# Maximum gap near the Fermi level, maximum atomic spin moment and change in volume per atom calculated for point defects in crystals that contain oxygen

Here we turn to 9 point defects in crystals that contain oxygen, whose maximum gap near the Fermi level, maximum atomic spin moment and change in volume per atom were calculated with PBEsol. All calculations were made in Quantum ESPRESSO, and the table below sets out the results.

| crystal | crystal structure | defect | max. gap near the Fermi level (eV) | max. spin moment of an atom (μB) | change in volume (%) |
|---|---|---|---|---|---|
| GeO2 | P4_2/mnm | P-doped, −2% biaxial strain in the (001) plane, cell of 24 atoms | 0.31 | 0.307 | 4.73 |
| WO3 | P4/ncc | 8.33% N | 0.38 | 0.399 | 1.49 |
| Cu2O | Pn-3m | Cr-doped, cell of 24 atoms | 0.21 | 2.924 | 1.15 |
| Ti3GeO8 | C222 | 4.17% N | 1.53 | 0.497 | 0.38 |
| Sc2O3 | P-3m1 | 5.56% N | 2.73 | 0.607 | 0.33 |
| ZrSO | P2_13 | 12.5% N | 2.24 | 0.298 | 0.18 |
| NbPO5 | P4/nmm | Sn-doped, cell of 28 atoms | 3.10 | 0.309 | −0.09 |
| MgZn3O4 | I-42m | Ni-doped, cell of 32 atoms | 0.38 | 1.477 | −0.18 |
| Sc3InO6 | Cm | 16.7% Zn | 3.38 | 0.205 | −0.30 |

The change in volume per atom spans a range from −0.30 % for Sc3InO6 with 16.7% Zn up to 4.73 % for P-doped GeO2. Crystals with a larger maximum gap near the Fermi level tend to have a smaller change in volume per atom, though the rule is not without exceptions. The tendency does not hold for Sc2O3 with 5.56% N and Ni-doped MgZn3O4. Here the crystal with the larger maximum gap near the Fermi level, Sc2O3 with 5.56% N (2.73 eV against 0.38 eV), has the larger change in volume per atom: 0.33 % against −0.18 %.